### Table of density and volume per atom for crystals of the CdI2 type

This entry holds the density and volume per atom of 6 crystals of the CdI2 type, as calculated with HSE06 in the unnamed code. The mean atomic mass is not a calculated result. It follows directly from the formula.

| crystal | density (g/cm³) | mean atomic mass (u) | volume per atom (Å³) |
|---|---|---|---|
| Ti2O | 5.188 | 37.2 | 11.92 |
| TiSe2 | 5.257 | 68.6 | 21.67 |
| ZrS2 | 3.767 | 51.8 | 22.83 |
| SnS2 | 4.388 | 60.9 | 23.06 |
| SnSe2 | 5.822 | 92.2 | 26.30 |
| TiTe2 | 6.170 | 101.0 | 27.19 |

TiTe2 has the largest volume per atom here, at 27.19 Å³, and Ti2O the smallest, at 11.92 Å³. There is a tendency for volume per atom and mean atomic mass to go up together, with some exceptions. ZrS2 and TiSe2 go against this tendency. ZrS2 has the larger volume per atom (22.83 Å³ against 21.67 Å³), yet its mean atomic mass is lower (51.8 u against 68.6 u).